# Minimum direct gap, mean nearest-neighbour distance and formation energy in crystals that contain strontium, calculated values

The table lists the minimum direct gap, mean nearest-neighbour distance and formation energy of 18 crystals that contain strontium, calculated with HSE06 in the unnamed plane-wave code.

| crystal | minimum direct gap (eV) | mean nearest-neighbour distance (Å) | formation energy (eV/atom) |
|---|---|---|---|
| SrAg2S2 (I4_1/amd) | 3.08 | 2.5057 | −1.03 |
| SrCu2SiS4 (I-42m) | 2.62 | 2.2988 | −1.05 |
| Sr6SiGeO2 (P4/mmm) | 0.26 | 2.7270 | −1.40 |
| SrCd2O3 (Cmmm) | 2.25 | 2.2247 | −1.41 |
| SrAlGaS4 (P4/nbm) | 4.08 | 2.3880 | −1.47 |
| Sr2ZnCu2S2O2 (I4/mmm) | 2.37 | 2.3207 | −1.58 |
| SrMoTeO6 (P312) | 2.03 | 2.0143 | −1.82 |
| Sr2NF (Fd-3m) | 2.49 | 2.6176 | −1.88 |
| Sr2MgS3 (P-3m1) | 4.10 | 2.8449 | −2.02 |
| BaSrGe2O6 (Fm-3m) | 1.52 | 2.0852 | −2.19 |
| Sr2SnO4 (Cmce) | 4.81 | 2.1520 | −2.43 |
| Sr2ScBiO6 (R-3) | 3.97 | 2.1652 | −2.48 |
| Sr2ZnWO6 (I4/m) | 4.81 | 2.0640 | −2.50 |
| BaSrO2 (P4/mmm) | 3.59 | 2.6788 | −2.61 |
| SrCaO2 (P-3m1) | 4.79 | 2.4760 | −2.74 |
| SrTa2O6 (P-31m) | 6.10 | 2.0484 | −3.11 |
| BaSrZr2O6 (Imm2) | 5.12 | 2.1978 | −3.41 |
| BaSrHf2O6 (Imm2) | 5.55 | 2.1926 | −3.45 |

At 6.10 eV, the minimum direct gap of SrTa2O6 is the largest in the table. That of Sr6SiGeO2, at 0.26 eV, is the smallest. Crystals with a higher formation energy tend to have a smaller minimum direct gap, though not in every case. SrAg2S2 runs against this: its formation energy is higher than that of BaSrGe2O6 (−1.03 eV/atom against −2.19 eV/atom), yet its minimum direct gap is larger (3.08 eV against 1.52 eV).

Such calculations leave open whether all of these crystals can be made. Several are known only on paper.